The table lists the calculated ionisation energy, electron affinity and minimum direct gap of 16 films with (10-10) faces, obtained with PBEsol in GPAW 26.7.0. Prior to these calculations, the structures were relaxed with PBE.

```
crystal          crystal structure                     film  ionisation energy (eV)  electron affinity (eV)  minimum direct gap (eV)
LuF3(10-10)                  P-3m1                   13.4 Å                    8.69                    2.10                      6.6
ZnS(10-10)                wurtzite                    6.7 Å                    6.06                    3.79                      2.3
MgTe(10-10)               wurtzite                   12.0 Å                    5.95                    3.63                      2.3
ZnSe(10-10)               wurtzite                   10.5 Å                    5.76                    4.15                      1.6
AlN(10-10)                wurtzite                   13.5 Å                    5.71                    3.02                      2.8
Ga3AlN4(10-10)                   –  11 Å, Al at the surface                    5.52                    3.87                      1.8
Al5GaAs6(10-10)               P31m                   12.1 Å                    5.36                    4.07                      1.6
GaAlN2(10-10)                 R-3m                    3.4 Å                    5.22                    4.95                      0.3
CsInI2(10-10)                P-3m1                    4.5 Å                    5.13                    2.83                      2.3
PbSnS2(10-10)                 R-3m                    7.3 Å                    5.06                    4.30                      0.9
SiC(10-10)                  P6_3mc          8.0 Å, H-capped                    5.00                    2.37                      2.6
GaAs(10-10)               wurtzite                   17.5 Å                    4.90                    4.31                      0.6
Si(10-10)                 P6_3/mmc         16.7 Å, H-capped                    4.43                    3.90                      0.5
Sc2GaN3(10-10)               P-3m1                   10.9 Å                    4.40                    3.36                      1.3
LiMgP(10-10)                 P-62m                   11.3 Å                    3.83                    3.28                      0.8
ScGa3N4(10-10)                   –  11 Å, Sc at the surface                    3.60                    2.21                      1.4
```

The minimum direct gap ranges from 0.3 eV for GaAlN2(10-10) to 6.6 eV for LuF3(10-10). In general, the minimum direct gap is smaller for crystals whose electron affinity is larger. ZnS(10-10) runs against this tendency: its electron affinity is larger than that of ScGa3N4(10-10) (3.79 eV vs. 2.21 eV), but its minimum direct gap is larger (2.3 eV vs. 1.4 eV). Likewise, ZnSe(10-10) has a larger electron affinity than LiMgP(10-10) (4.15 eV vs. 3.28 eV) but a larger minimum direct gap (1.6 eV vs. 0.8 eV).